Aluminium-doped crystals compared by distance to the site's neighbours and change in volume per atom

Below are distance to the site's neighbours and change in volume per atom for 11 aluminium-doped crystals. All numbers come from r2SCAN calculations run in the unnamed plane-wave code.

```
crystal        crystal structure                      defect  mean distance to neighbours (Å)  change in volume (%)
AgBC4N4                    P-43m  Al-doped, cell of 40 atoms                           1.9561                 5.468
CoNi2S4                   spinel  Al-doped, cell of 28 atoms                           2.2436                 3.106
SiC                  zinc blende  Al-doped, cell of 54 atoms                           1.9746                 0.630
FeNi                      P4/mmm  Al-doped, cell of 32 atoms                           2.5226                 0.285
Si4GeC2                      R3m  Al-doped, cell of 42 atoms                           2.3188                 0.096
SrGa2Au2                    Cmme  Al-doped, cell of 30 atoms                           2.5781                -0.205
Ag2HgSiTe2Se2                 C2  Al-doped, cell of 32 atoms                           2.6008                -0.296
Sc2GeTe4                   I-4m2  Al-doped, cell of 35 atoms                           2.8881                -0.417
Hg2SeS                      P3m1  Al-doped, cell of 32 atoms                           2.3997                -0.691
Ca2Ga2O5                    Ima2  Al-doped, cell of 36 atoms                           1.9369                -1.069
GaInO3                  P6_3/mmc  Al-doped, cell of 40 atoms                           1.9876                -2.274
```

Here the change in volume per atom gives no useful hint about the distance to the site's neighbours. The 3 crystals that contain carbon have a mean change in volume per atom of 2.065 %. The others average -0.195 %.